### Crystals that contain tin: Young's modulus, mean nearest-neighbour distance and formation energy

The table below lists the Young's modulus, mean nearest-neighbour distance and formation energy of 8 crystals that contain tin. All values were calculated with PET-OMat-S+D3(BJ) in UPET.

\begin{tabular}{lrrr}
\hline
crystal & Young's modulus (GPa) & mean nearest-neighbour distance (Å) & formation energy (eV/atom) \\
\hline
SnPbI4 (P2/m) & 16 & 3.1984 & -0.8875 \\
ZrHfSnSe6 (P3m1) & 60 & 2.6936 & -1.0188 \\
Sn4Se3S5 (Cm) & 51 & 2.6214 & -0.4778 \\
Sn3Se2S4 (P-1) & 52 & 2.6052 & -0.4884 \\
HfSn2S6 (R-3) & 59 & 2.5666 & -0.8724 \\
HfSnS4 (Imma) & 65 & 2.5495 & -1.0657 \\
Pt2Sn2SeS7 (Cm) & 56 & 2.4646 & -0.4997 \\
MgSnN2 (P3m1) & 155 & 2.0533 & -0.4110 \\
\hline
\end{tabular}

The mean nearest-neighbour distance and the Young's modulus tend to move in opposite directions: where the mean nearest-neighbour distance is larger, the Young's modulus is mostly lower. ZrHfSnSe6 and Sn3Se2S4 go against this. With 2.6936 Å, ZrHfSnSe6 has the larger mean nearest-neighbour distance (for Sn3Se2S4 it is 2.6052 Å), but the Young's modulus of ZrHfSnSe6, 60 GPa, is higher than that of Sn3Se2S4, 52 GPa. Of all the crystals in the table, MgSnN2 has the highest Young's modulus, 155 GPa, and SnPbI4 has the lowest, 16 GPa.